Below are 14 films with (010) faces with their band gap, electron affinity and ionisation energy. Each value was computed in the unnamed code at the PBE level.

| crystal | crystal structure | film | band gap (eV) | electron affinity (eV) | ionisation energy (eV) |
|---|---|---|---|---|---|
| TaVO5(010) | P2_1/m | 3.7 Å | 1.96 | 5.00 | 7.0 |
| Ga4SbAs2P(010) | Cm | 6.2 Å | 0.30 | 4.68 | 5.0 |
| MgZn2O3(010) | Imm2 | 14.7 Å | 1.59 | 4.50 | 6.1 |
| Cd2Hg3Te3Se2(010) | Cm | 9.2 Å | 0.84 | 4.40 | 5.2 |
| SiO2(010) | Pna2_1 | 14.2 Å | 3.76 | 4.29 | 8.0 |
| TiZnO3(010) | Pna2_1 | 10.2 Å | 2.66 | 4.06 | 6.7 |
| TaAlN2O(010) | Cc | 12.2 Å | 1.33 | 3.75 | 5.1 |
| Na3ScCl6(010) | P2_1/c | 7.2 Å | 3.66 | 3.37 | 7.0 |
| K2SiPbTe4(010) | C2/m | 6.3 Å | 0.16 | 3.34 | 3.5 |
| SiGe(010) | Amm2 | 5.9 Å, H-capped | 1.39 | 3.29 | 4.7 |
| YInB2N4(010) | Cm | 7.2 Å | 1.14 | 3.14 | 4.3 |
| Mg2ZnO3(010) | Immm | 4.3 Å | 2.26 | 2.80 | 5.1 |
| Sc2InN3(010) | Immm | 4.6 Å | 1.47 | 2.65 | 4.1 |
| HfO2(010) | P2_1/c | 5.2 Å | 1.92 | 2.00 | 3.9 |

Top of the range in ionisation energy: SiO2(010), 8.0 eV. Bottom: K2SiPbTe4(010), 3.5 eV. In most cases, where the ionisation energy is higher, the band gap is larger. Cd2Hg3Te3Se2(010) goes against this. Its ionisation energy is higher than that of HfO2(010) (5.2 eV against 3.9 eV). Yet its band gap is smaller (0.84 eV against 1.92 eV). Ga4SbAs2P(010) and Mg2ZnO3(010) have nearly the same ionisation energy, 5.0 eV and 5.1 eV. Their band gap differs clearly: 0.30 eV against 2.26 eV.